# Calculated surface energy and mean nearest-neighbour distance of films with (001) faces

In the table I have put together the surface energy and mean nearest-neighbour distance of 8 films with (001) faces. I calculated every value myself in SevenNet 0.13.0 at the SevenNet-l3i5 level.

```
crystal	crystal structure	film	surface energy (J/m²)	mean nearest-neighbour distance (Å)
AlGaO3(001)	C2/m	22.2 Å	1.13	1.81
LiGaO2(001)	I4_1/amd	4.3 Å	1.04	2.01
TiN(001)	rock salt	6.4 Å	1.64	2.07
CuS2(001)	Pa-3	11.6 Å	0.14	2.17
NbC(001)	rock salt	11.2 Å	1.58	2.18
CrP(001)	Pnma	5.9 Å	1.88	2.26
Ni3Pd2(001)	C2/m	5.5 Å	2.02	2.47
PdSe2(001)	Pa-3	6.2 Å	0.03	2.47
```

The surface energy ranges from 0.03 J/m² for PdSe2(001) to 2.02 J/m² for Ni3Pd2(001). For these crystals, knowing the surface energy does not tell me much about the mean nearest-neighbour distance.